Here are 8 crystals of space group P-43m. Their minimum optical phonon frequency and volume per atom were calculated with GFN1-xTB in tblite.

| crystal | min. optical phonon at Γ (cm⁻¹) | volume per atom (Å³) |
|---|---|---|
| B4P3N | 302.5 | 10.3 |
| InB3N4 | 252.1 | 8.2 |
| Be4Se3S | 166.7 | 16.4 |
| Ga3SbN4 | 83.8 | 13.6 |
| NaAg3I4 | 41.0 | 36.9 |
| LiAg3Cl4 | 39.1 | 24.6 |
| Ag3AuCl4 | 33.9 | 27.7 |
| In4SbP3 | 22.9 | 28.2 |

A higher minimum optical phonon frequency usually goes with a smaller volume per atom. NaAg3I4 breaks the pattern relative to Ag3AuCl4, with a higher minimum optical phonon frequency (41.0 cm⁻¹ vs 33.9 cm⁻¹) but a larger volume per atom (36.9 Å³ vs 27.7 Å³).